Computed formation energy and volume per atom of crystals of space group Imma that contain tellurium

The table covers 11 crystals of space group Imma that contain tellurium. Their formation energy and volume per atom were not measured but calculated, using r2SCAN as implemented in VASP. Unlike the other columns, the mean atomic mass came directly from the formula of each crystal.

```
crystal,formation energy (eV/atom),mean atomic mass (u),volume per atom (Å³)
In2TeN,0.238,92.81,28.6
WSnTe4,-0.021,135.49,32.6
GeSnTe2,-0.110,111.63,29.5
In2PTe,-0.121,97.05,27.9
NbBiTe4,-0.296,135.38,34.7
Cd3SnTe4,-0.374,120.79,29.0
MgHgTe2,-0.468,120.02,28.1
MgSn2PbTe4,-0.472,122.42,31.7
HfSnTe4,-0.531,134.60,33.4
Mg3ZnTeSe3,-1.075,62.85,21.7
LiPTeO6,-1.631,29.06,11.4
```

- Where the volume per atom was larger, the mean atomic mass was mostly higher too.
- Not every pair followed it. In2TeN had a larger volume per atom than In2PTe (28.6 Å³ against 27.9 Å³), but a mean atomic mass of 92.81 u, which was lower than the 97.05 u of In2PTe.
- The 5 crystals that contain tin had a mean volume per atom of 31.2 Å³, the others one of 25.4 Å³.
- At the two ends of the range of volume per atom stood NbBiTe4 with 34.7 Å³ and LiPTeO6 with 11.4 Å³.